Comparing crystals of space group I4/mmm by density and mean nearest-neighbour distance

This page gives calculated density and mean nearest-neighbour distance for 13 crystals of space group I4/mmm. The calculations were done in UPET 0.3.1 at the PET-OMat-S level.

```
crystal      density (g/cm³)  mean nearest-neighbour distance (Å)
Cd2Pt10AsP              16.5                               2.5742
SrNi2Ge2                 6.4                               2.5651
Nb5W3C8                 10.4                               2.2156
SrCaGa2H2F8              3.6                               1.9528
LaCeB8C4                 5.3                               1.7677
ThPt2Si2                12.5                               2.5939
Co2NiSi6                 4.9                               2.3127
CaCo2P2                  5.2                               2.3873
CuBi2O4                  9.2                               2.1975
YGa2Ni2C                 6.5                               2.1976
Ni2PdSi6                 5.1                               2.3789
SrIn2Si2                 4.9                               2.7942
BaCr2As2                 5.9                               2.6591
```

The highest density in the table belongs to Cd2Pt10AsP (16.5 g/cm³), the lowest density to SrCaGa2H2F8 (3.6 g/cm³). We see no clear connection between the mean nearest-neighbour distance and the density here. Cd2Pt10AsP and SrNi2Ge2 have nearly the same mean nearest-neighbour distance (2.5742 Å and 2.5651 Å), but clearly different densities (16.5 g/cm³ and 6.4 g/cm³).